This table collects the calculated maximum zone-centre phonon frequency without LO shift and band gap of 11 crystals that contain scandium. All values come from optB88-vdW calculations carried out in CP2K.

```
crystal,"max. phonon at Γ, no LO shift (cm⁻¹)",band gap (eV)
ScAu (CsCl type),139.07,0.00
CaLa2Sc (P-3m1),144.86,0.00
ScAg (CsCl type),152.55,0.00
ScBi (rock salt),176.58,0.00
Sc2GeTe4 (I-4m2),211.81,0.25
Sc6TeSe5 (P3m1),284.11,0.00
ScPbAsI2 (P-6m2),289.25,0.76
YSc2InN4 (I-4m2),499.78,0.82
ScInN2 (P3m1),556.06,1.35
YSc2InN4 (Pmmm),594.33,0.72
YSc2AlN4 (Pmmm),628.23,0.31
```

On the whole, a higher maximum zone-centre phonon frequency without LO shift goes with a larger band gap. One departure from the tendency involves YSc2AlN4 and YSc2InN4 (I-4m2). Although YSc2AlN4 has the higher maximum zone-centre phonon frequency without LO shift of the two, at 628.23 cm⁻¹ against 499.78 cm⁻¹, its band gap of 0.31 eV is smaller than the 0.82 eV of YSc2InN4 (I-4m2).